# Results for crystals of space group P-42m: bulk modulus and lattice parameter c

The table lists the bulk modulus and lattice parameter c of 11 crystals of space group P-42m, calculated with PBEsol in VASP 6.6.1.

```
crystal     bulk modulus (GPa)  c (Å)
AlGaB2P4                116.03   5.18
In4SbAs2P                53.82   6.13
AlGaB2N4                266.63   4.18
Zn4TeSeS2                66.08   5.61
In4SbAsP2                55.93   6.11
AlGaB2As4                95.89   5.40
Al2GaBAs4                82.60   5.49
AlGa2InP4                79.74   5.57
Al4SbAs2P                69.56   5.75
ScAlB2N4                236.19   4.35
Al4Bi2SbAs               51.65   6.14
```

A larger lattice parameter c generally goes with a lower bulk modulus. Al4SbAs2P and Zn4TeSeS2 depart from this. Al4SbAs2P has the larger lattice parameter c (5.75 Å against 5.61 Å), yet its bulk modulus is higher (69.56 GPa against 66.08 GPa). For the 5 entries that contain boron, the mean bulk modulus comes to 159.47 GPa. For the rest it is 62.80 GPa. The highest bulk modulus in the table belongs to AlGaB2N4 (266.63 GPa), the lowest to Al4Bi2SbAs (51.65 GPa).